## Effective electron mass and effective hole mass of selected crystals of three elements

Below, 12 crystals of three elements with their effective electron mass and effective hole mass, each value calculated at the SCAN level in VASP 6.6.1. Before these calculations, all crystal structures were relaxed with PBEsol.

\begin{tabular}{lrr}
\hline
crystal & electron mass (mₑ) & hole mass (mₑ) \\
\hline
Pb4Se3S (I4/mmm) & 0.15 & 0.11 \\
Pb4Se3S (Imma) & 0.14 & 0.11 \\
KAgTe (P4/nmm) & 0.16 & 0.38 \\
ScInN2 (R-3m) & 0.46 & 0.42 \\
InAlN2 (Pmn2\_1) & 0.20 & 0.50 \\
Cs3RbH4 (Pm-3m) & 0.48 & 0.66 \\
CsRb3H4 (Pm-3m) & 0.48 & 0.80 \\
La2PbS4 (I-42d) & 0.50 & 0.88 \\
SiSnSe4 (C2) & 0.44 & 1.04 \\
KAlSe2 (C2/c) & 0.27 & 1.09 \\
HfGeO4 (Pmmn) & 0.29 & 1.45 \\
CsCuCl3 (C222\_1) & 4.01 & 1.69 \\
\hline
\end{tabular}

The effective electron mass of CsCuCl3 is the largest in the set (4.01 mₑ), and that of Pb4Se3S (Imma) is the smallest (0.14 mₑ). Crystals with a larger effective electron mass tend to have a larger effective hole mass as well, though not without exceptions.

The tendency breaks for Cs3RbH4 and KAlSe2. Although the effective electron mass of Cs3RbH4 (0.48 mₑ) is larger than that of KAlSe2 (0.27 mₑ), the effective hole mass of Cs3RbH4 (0.66 mₑ) is smaller than that of KAlSe2 (1.09 mₑ). CsRb3H4 and HfGeO4 are another exception: CsRb3H4 has the larger effective electron mass (0.48 mₑ against 0.29 mₑ), yet its effective hole mass is smaller (0.80 mₑ against 1.45 mₑ).